Calculated values of the band gap and ionisation energy are presented for 9 films with (100) faces. The calculations were carried out with GPAW at the PBE level. The crystal structures had previously been relaxed with PBEsol.

\begin{tabular}{lrrrr}
\hline
crystal & crystal structure & film & band gap (eV) & ionisation energy (eV) \\
\hline
AlGa2P2N(100) & Imm2 & 5.4 Å & 0.2 & 4.979 \\
In3SbP2(100) & I-4m2 & 10.8 Å & 0.6 & 4.563 \\
AlGa2In3P6(100) & C2 & 6.0 Å & 0.7 & 5.390 \\
SnO2(100) & – & 11 Å, O at the surface & 0.8 & 7.235 \\
Zn2HgTe2Se(100) & Imm2 & 6.4 Å & 1.3 & 5.129 \\
Cd5SeS4(100) & Imm2 & 6.2 Å & 1.8 & 5.826 \\
TiGeO4(100) & Pmn2\_1 & 8.7 Å & 2.2 & 6.439 \\
SiO2(100) & P4\_12\_12 & 10.1 Å & 2.4 & 7.040 \\
HfO2(100) & P4\_2/nmc & 3.6 Å & 3.9 & 6.048 \\
\hline
\end{tabular}

On the whole, the data show a positive tendency, with a higher ionisation energy mostly found alongside a larger band gap. Comparing HfO2(100) with SnO2(100) illustrates a departure from the trend. With a band gap of 3.9 eV against 0.8 eV, HfO2(100) might be expected to follow the pattern, yet its ionisation energy of 6.048 eV is lower than the 7.235 eV found for SnO2(100). The band gap is largest for HfO2(100), at 3.9 eV, and smallest for AlGa2P2N(100), at 0.2 eV.